# Computed ionisation energy, band gap and electron affinity of films with (11-20) faces

Below are the ionisation energy, band gap and electron affinity of 16 films with (11-20) faces, all calculated with LDA using SIESTA 5.4.2. The crystal structures used here had been relaxed beforehand with PBE.

```json
[
  {"crystal": "Sc3AlN4(11-20)", "crystal structure": "R-3m", "film": "6.3 Å", "ionisation energy (eV)": 3.78, "band gap (eV)": 1.05, "electron affinity (eV)": 2.726},
  {"crystal": "Ga3InSb4(11-20)", "crystal structure": "R3m", "film": "6.7 Å", "ionisation energy (eV)": 4.73, "band gap (eV)": 0.16, "electron affinity (eV)": 4.574},
  {"crystal": "Al4C3(11-20)", "crystal structure": "R-3m", "film": "8.4 Å", "ionisation energy (eV)": 4.90, "band gap (eV)": 0.93, "electron affinity (eV)": 3.970},
  {"crystal": "GaInSbAs(11-20)", "crystal structure": "R3m", "film": "6.6 Å", "ionisation energy (eV)": 4.91, "band gap (eV)": 0.22, "electron affinity (eV)": 4.697},
  {"crystal": "MgZnO2(11-20)", "crystal structure": "R-3m", "film": "9.1 Å", "ionisation energy (eV)": 5.01, "band gap (eV)": 1.11, "electron affinity (eV)": 3.902},
  {"crystal": "Si3C(11-20)", "crystal structure": "R3m", "film": "3.4 Å", "ionisation energy (eV)": 5.05, "band gap (eV)": 0.75, "electron affinity (eV)": 4.297},
  {"crystal": "SiGe(11-20)", "crystal structure": "R-3m", "film": "4.0 Å, H-capped", "ionisation energy (eV)": 5.11, "band gap (eV)": 2.04, "electron affinity (eV)": 3.068},
  {"crystal": "InSb(11-20)", "crystal structure": "wurtzite", "film": "4.7 Å", "ionisation energy (eV)": 5.12, "band gap (eV)": 1.42, "electron affinity (eV)": 3.697},
  {"crystal": "InAuTe2(11-20)", "crystal structure": "P3m1", "film": "6.9 Å", "ionisation energy (eV)": 5.15, "band gap (eV)": 0.80, "electron affinity (eV)": 4.354},
  {"crystal": "GaIn2As3(11-20)", "crystal structure": "P3m1", "film": "4.3 Å", "ionisation energy (eV)": 5.35, "band gap (eV)": 1.55, "electron affinity (eV)": 3.809},
  {"crystal": "AlIn2AsP2(11-20)", "crystal structure": "P3m1", "film": "8.3 Å", "ionisation energy (eV)": 5.36, "band gap (eV)": 1.34, "electron affinity (eV)": 4.019},
  {"crystal": "In3As2P(11-20)", "crystal structure": "P3m1", "film": "4.3 Å", "ionisation energy (eV)": 5.38, "band gap (eV)": 1.65, "electron affinity (eV)": 3.732},
  {"crystal": "InAs(11-20)", "crystal structure": "wurtzite", "film": "4.4 Å", "ionisation energy (eV)": 5.49, "band gap (eV)": 1.81, "electron affinity (eV)": 3.680},
  {"crystal": "ZnSiN2(11-20)", "crystal structure": "R3m", "film": "4.6 Å", "ionisation energy (eV)": 5.71, "band gap (eV)": 1.03, "electron affinity (eV)": 4.677},
  {"crystal": "CaIF(11-20)", "crystal structure": "P6_3/mmc", "film": "5.5 Å", "ionisation energy (eV)": 5.76, "band gap (eV)": 4.12, "electron affinity (eV)": 1.637},
  {"crystal": "Y2Al2SeO5(11-20)", "crystal structure": "–", "film": "11 Å, Se at the surface", "ionisation energy (eV)": 7.07, "band gap (eV)": 2.56, "electron affinity (eV)": 4.507}
]
```

The electron affinity is largest for GaInSbAs(11-20) (4.697 eV) and smallest for CaIF(11-20) (1.637 eV). Where the band gap is larger, the electron affinity is mostly smaller. An exception to this is Y2Al2SeO5(11-20). Its band gap (2.56 eV) is larger than that of Sc3AlN4(11-20) (1.05 eV), yet its electron affinity (4.507 eV) is larger than the 2.726 eV of Sc3AlN4(11-20). Although Sc3AlN4(11-20) and ZnSiN2(11-20) match closely in band gap (1.05 eV against 1.03 eV), their electron affinity is clearly different (2.726 eV against 4.677 eV).